## How crystals that contain hafnium compare in density and volume per atom

None of the numbers below were measured. The density and volume per atom of these 9 crystals that contain hafnium were calculated with PET-OMAD-S+D3(BJ) in UPET 0.3.1. The mean atomic mass is simply worked out from the formula, not calculated like the other properties.

```json
[
  {"crystal": "Ba2ZrHfO6", "structure": "Fm-3m", "mean atomic mass (u)": 64, "density (g/cm³)": 7.5, "volume per atom (Å³)": 14.22},
  {"crystal": "HfSi5C6", "structure": "P3m1", "mean atomic mass (u)": 33, "density (g/cm³)": 4.9, "volume per atom (Å³)": 11.01},
  {"crystal": "HfTi3O8", "structure": "P2", "mean atomic mass (u)": 38, "density (g/cm³)": 6.0, "volume per atom (Å³)": 10.42},
  {"crystal": "Zr3HfO8", "structure": "Pmm2", "mean atomic mass (u)": 48, "density (g/cm³)": 7.4, "volume per atom (Å³)": 10.81},
  {"crystal": "Hf2GeSnO8", "structure": "Immm", "mean atomic mass (u)": 56, "density (g/cm³)": 8.2, "volume per atom (Å³)": 11.45},
  {"crystal": "HfGeO4", "structure": "I4_1/a", "mean atomic mass (u)": 53, "density (g/cm³)": 8.6, "volume per atom (Å³)": 10.08},
  {"crystal": "Hf2GeN4", "structure": "I-42d", "mean atomic mass (u)": 69, "density (g/cm³)": 9.4, "volume per atom (Å³)": 12.24},
  {"crystal": "HfCl2F2", "structure": "Cmmm", "mean atomic mass (u)": 57, "density (g/cm³)": 3.8, "volume per atom (Å³)": 25.37},
  {"crystal": "HfSe2", "structure": "Pa-3", "mean atomic mass (u)": 112, "density (g/cm³)": 8.3, "volume per atom (Å³)": 22.48}
]
```

HfCl2F2 has the largest volume per atom in the table, at 25.37 Å³, and HfGeO4 the smallest, at 10.08 Å³. There is a clear tendency here for a higher mean atomic mass to come with a larger volume per atom. Not every crystal fits. HfGeO4 has a mean atomic mass of 53 u and HfSi5C6 one of 33 u, so the mean atomic mass of HfGeO4 is higher. Yet the volume per atom of HfGeO4 is smaller: 10.08 Å³ against 11.01 Å³.